### Density of states near the Fermi level, maximum atomic spin moment and work function across films with (110) faces that contain nickel

We look at 6 films with (110) faces that contain nickel. Their density of states near the Fermi level, maximum atomic spin moment and work function were calculated with LDA. The code was CP2K 2026.2. The crystal structures were relaxed beforehand with PBE.

```json
[
  {"crystal": "CoNiSi2(110)", "crystal structure": "Pmm2", "film": "8.7 Å", "DOS within 0.2 eV of the Fermi level (states/eV per atom)": 0.58, "max. spin moment of an atom (μB)": 0.000, "work function (eV)": 5.09},
  {"crystal": "Al2CoNi(110)", "crystal structure": "P4/mmm", "film": "6.1 Å", "DOS within 0.2 eV of the Fermi level (states/eV per atom)": 0.62, "max. spin moment of an atom (μB)": 0.067, "work function (eV)": 4.91},
  {"crystal": "Fe2NiCu(110)", "crystal structure": "P4/mmm", "film": "3.6 Å", "DOS within 0.2 eV of the Fermi level (states/eV per atom)": 0.99, "max. spin moment of an atom (μB)": 3.016, "work function (eV)": 4.57},
  {"crystal": "AlCoNi(110)", "crystal structure": "half-Heusler", "film": "3.9 Å", "DOS within 0.2 eV of the Fermi level (states/eV per atom)": 1.32, "max. spin moment of an atom (μB)": 1.402, "work function (eV)": 4.51},
  {"crystal": "MnNi2Ge(110)", "crystal structure": "Heusler", "film": "8.2 Å", "DOS within 0.2 eV of the Fermi level (states/eV per atom)": 0.65, "max. spin moment of an atom (μB)": 4.213, "work function (eV)": 4.46},
  {"crystal": "MnNi(110)", "crystal structure": "P4/mmm", "film": "10.2 Å", "DOS within 0.2 eV of the Fermi level (states/eV per atom)": 0.66, "max. spin moment of an atom (μB)": 4.048, "work function (eV)": 4.37}
]
```

The largest maximum atomic spin moment in the table belongs to MnNi2Ge(110). The smallest belongs to CoNiSi2(110). Work function and maximum atomic spin moment tend to move in opposite directions. Where the work function is larger, the maximum atomic spin moment is usually smaller. Compare Fe2NiCu(110) with AlCoNi(110). Fe2NiCu(110) has the larger work function: 4.57 eV against 4.51 eV. Its maximum atomic spin moment is larger, though: 3.016 μB against 1.402 μB. For the 3 crystals that contain cobalt, the mean maximum atomic spin moment comes to 0.490 μB. For all other crystals, it comes to 3.759 μB.